Calculated values of defect formation energy, maximum shift of a host atom and density of states near the Fermi level across point defects in crystals that contain arsenic

The table below lists the calculated defect formation energy, maximum shift of a host atom and density of states near the Fermi level of 9 point defects in crystals that contain arsenic. All values were obtained with PBE in VASP.

| crystal | crystal structure | defect | defect formation energy (eV) | max. shift of a host atom (Å) | DOS within 0.4 eV of the Fermi level (states/eV per atom) |
|---|---|---|---|---|---|
| Ga2SbAs | R3m | As-on-Sb antisite, cell of 28 atoms | -0.4 | 0.1 | 0.043 |
| Al3As3N8 | Pm | As interstitial, cell of 29 atoms | 0.7 | 1.4 | 0.076 |
| Ga4AsPN2 | P3m1 | Ga vacancy (next to 3 As and 1 P), cell of 31 atoms | 0.8 | 0.4 | 0.139 |
| In2AsN | R3m | In-on-As antisite, cell of 28 atoms | 0.5 | 0.9 | 0.172 |
| Hg2AsI | R3m | I vacancy, cell of 27 atoms | 1.9 | 0.5 | 0.192 |
| ZrAs | P6_3/mmc | As-on-Zr antisite, cell of 32 atoms | 5.7 | 0.1 | 0.376 |
| GaAl3As4 | P2/m | Al vacancy (site 1 of 3), cell of 31 atoms | 1.5 | 0.2 | 0.432 |
| Pd2PbAs2 | P4/nmm | Pb vacancy, cell of 29 atoms | 0.8 | 0.1 | 0.484 |
| MnPdAs | P-62m | Mn-on-As antisite (next to 6 Mn and 3 Pd), cell of 27 atoms | 2.0 | 0.8 | 0.639 |

The highest defect formation energy in the table belongs to the As-on-Zr antisite in ZrAs (5.7 eV), and the lowest belongs to the As-on-Sb antisite in Ga2SbAs (-0.4 eV). Crystals with a higher defect formation energy tend to have a higher density of states near the Fermi level as well. An exception is the I vacancy in Hg2AsI: its defect formation energy is higher than that of the Pb vacancy in Pd2PbAs2 (1.9 eV against 0.8 eV), yet its density of states near the Fermi level is lower (0.192 states/eV per atom against 0.484 states/eV per atom).